The following values of minimum direct gap and electron affinity were obtained from optB88-vdW calculations in CP2K 2026.2 for 10 films that contain gallium. The geometries used here come from a relaxation carried out beforehand with r2SCAN.

| crystal | crystal structure | film | minimum direct gap (eV) | electron affinity (eV) |
|---|---|---|---|---|
| Al2GaAsP2(11-20) | P3m1 | 3.9 Å | 2.3 | 3.8 |
| Ga4InP5(010) | Cm | 3.9 Å | 2.1 | 3.9 |
| AlGa3As2P2(010) | Cm | 3.9 Å | 2.1 | 3.9 |
| GaInAs2(11-20) | R3m | 4.2 Å | 1.7 | 3.8 |
| Al4GaAs5(010) | Cm | 8.0 Å | 1.6 | 4.2 |
| AlGa2SbAs2(100) | I-4m2 | 8.2 Å | 0.8 | 4.1 |
| GaCuO2(11-20) | R-3m | 8.9 Å | 0.6 | 4.4 |
| Ga5AsP3N(100) | Imm2 | 3.8 Å | 0.6 | 4.6 |
| GaIn4Sb5(100) | I-4m2 | 7.0 Å | 0.2 | 4.5 |
| GaIn5N6(10-10) | P31m | 5.2 Å | 0.2 | 5.1 |

The 6 crystals that contain arsenic have a mean electron affinity of 4.1 eV, while the others have a mean of 4.5 eV. Crystals with a larger minimum direct gap tend to have a smaller electron affinity. The tendency does not hold for every pair. For Ga4InP5(010), the minimum direct gap is larger than for GaInAs2(11-20) (2.1 eV and 1.7 eV), but the electron affinity is larger (3.9 eV and 3.8 eV).